### Crystals of space group Ima2 that contain germanium: net spin moment per atom and lattice parameter a

This table collects calculated net spin moment per atom and lattice parameter a for 10 crystals of space group Ima2 that contain germanium, obtained with PBE as implemented in VASP 6.6.1. From the formula alone follows the mean atomic mass, so this column is not a calculated result.

```
crystal      mean atomic mass (u)  net moment per atom (μB)  a (Å)
Ta2NbCo3Ge3                    94                      0.18   7.52
Nb3CoRu2Ge3                    84                      0.00   7.37
TiMnGe                         58                      0.42   7.28
VMn2Rh3Ge3                     76                      1.02   7.19
NbFeGe                         74                      0.00   7.15
MnCrGe                         60                      0.24   7.13
VRuGe                          75                      0.20   7.12
Ti3Fe2RuGe3                    64                      0.00   7.09
TiFeGe                         59                      0.04   7.09
V3Mn3Si2Ge                     50                      0.03   6.81
```

The lattice parameter a ranges from 6.81 Å for V3Mn3Si2Ge to 7.52 Å for Ta2NbCo3Ge3. On the whole, the mean atomic mass follows the lattice parameter a, with a larger lattice parameter a usually accompanied by a higher mean atomic mass. This does not hold for TiMnGe and VRuGe. The lattice parameter a of TiMnGe is larger (7.28 Å against 7.12 Å), while its mean atomic mass is lower (58 u against 75 u). Taking only the 3 crystals that contain niobium, the mean lattice parameter a comes to 7.35 Å. The remaining crystals give 7.10 Å.